Given: the band gap and mean nearest-neighbour distance of 6 crystals of space group P-4m2, as calculated with revPBE+D3 in SIESTA.

```
crystal  band gap (eV)  mean nearest-neighbour distance (Å)
ZnCdO2           0.215                                2.072
ZnHgSe2          0.310                                2.494
ZnPbTe2          0.575                                2.819
ZnCdTe2          1.098                                2.715
MgZnTe2          1.860                                2.708
Zn2SeS           1.998                                2.359
```

At 2.819 Å, the mean nearest-neighbour distance of ZnPbTe2 is the largest. At 2.072 Å, that of ZnCdO2 is the smallest. Here the band gap does not follow the mean nearest-neighbour distance in any clear pattern. ZnCdTe2 and MgZnTe2 nearly match in mean nearest-neighbour distance (2.715 Å, 2.708 Å). In band gap they clearly do not (1.098 eV, 1.860 eV). As a rule, revPBE+D3 band gaps are smaller than measured band gaps.